# Calculated volume per atom and formation energy of crystals that contain gold

The following values are calculated, not measured: volume per atom and formation energy for 9 crystals that contain gold, obtained with LDA in VASP.

```
crystal      structure  volume per atom (Å³)  formation energy (eV/atom)
V3Au        Cu3Au type                  13.6                        0.03
Li2AgAu5          C222                  15.5                       -0.35
NaNi2Au2P4       P-3m1                  16.7                       -0.10
YInAg3Au           R3m                  18.8                       -0.36
LaGa3Au          I-4m2                  19.2                       -0.68
AuPd5Sn6         P-3m1                  19.7                       -0.52
In3Au2           P-3m1                  22.0                       -0.19
Au2Ge2Te5        P-3m1                  24.4                       -0.07
InAuSb2            R3m                  30.6                        0.09
```

The formation energy and the volume per atom vary largely independently of each other in these data. At the upper end of the formation energy values is InAuSb2 with 0.09 eV/atom. At the lower end is LaGa3Au with -0.68 eV/atom. The densities from LDA are usually slightly too high, since its volumes are slightly smaller than measured.